We look at 9 crystals of four elements. Their net spin moment per atom, volume per atom, band gap on the k-point mesh and formation energy were calculated with PBE+U. The code was VASP. Gaps under 0.1 eV are given as zero.

```
crystal	structure	net moment per atom (μB)	volume per atom (Å³)	gap on the k-point mesh (eV)	formation energy (eV/atom)
La3GdCl4O4	Pmm2	0.583	19.4	4.2	-3.584
K2TiCo3F12	R-3m	0.500	16.3	1.6	-2.911
Na2MnNiF6	R-3	0.300	12.9	3.8	-2.795
K3MnSi2O7	P-1	0.308	14.3	1.0	-2.598
Ba2MnGaO5	Ima2	0.446	15.4	0.0	-2.597
K2NiCuF6	P4mm	0.000	13.6	0.0	-2.515
Na2Co5Si4O14	P-1	0.120	12.2	2.6	-2.328
Li2Mn3CuO8	R-3m	0.725	10.3	0.0	-1.857
Li2MnPtO4	P2/c	0.000	10.3	1.5	-1.757
```

As a rule, a larger volume per atom comes with a lower formation energy. The rule is not strict. The tendency does not hold for Ba2MnGaO5 and Na2MnNiF6. The volume per atom is 15.4 Å³ for Ba2MnGaO5 and 12.9 Å³ for Na2MnNiF6. The formation energy is -2.597 eV/atom for Ba2MnGaO5 and -2.795 eV/atom for Na2MnNiF6, so higher for Ba2MnGaO5. Calculations of this kind leave one question open: can all these crystals be made? Some exist only on paper.